Crystals of space group R3: lattice parameter a and effective hole mass

This table collects calculated lattice parameter a and effective hole mass for 8 crystals of space group R3, obtained with AM05 as implemented in SIESTA. The mean atomic mass is not a result of the calculations but follows directly from the formula.

| crystal | mean atomic mass (u) | a (Å) | hole mass (mₑ) |
|---|---|---|---|
| Li2TaNbO6 | 38 | 5.175 | 2.01 |
| Cd2GeSnO6 | 51 | 5.467 | 2.10 |
| NaLiTa2O6 | 49 | 5.364 | 2.49 |
| NaLiTaNbO6 | 40 | 5.363 | 2.66 |
| ZnCdSn2O6 | 51 | 5.447 | 2.43 |
| Ga2BN3 | 32 | 5.160 | 0.61 |
| Li2TiMoO6 | 25 | 5.076 | 1.96 |
| Li2MoSnO6 | 32 | 5.273 | 1.89 |

Crystals with a larger effective hole mass mostly have a higher mean atomic mass as well. One case against the tendency: NaLiTaNbO6, with a larger effective hole mass than Cd2GeSnO6 (2.66 mₑ against 2.10 mₑ), has a mean atomic mass of 40 u, which is lower than the 51 u of Cd2GeSnO6. A mean effective hole mass of 2.39 mₑ holds for the 3 crystals that contain tantalum, against 1.80 mₑ for all others. For effective hole mass, the extremes are NaLiTaNbO6 with 2.66 mₑ and Ga2BN3 with 0.61 mₑ.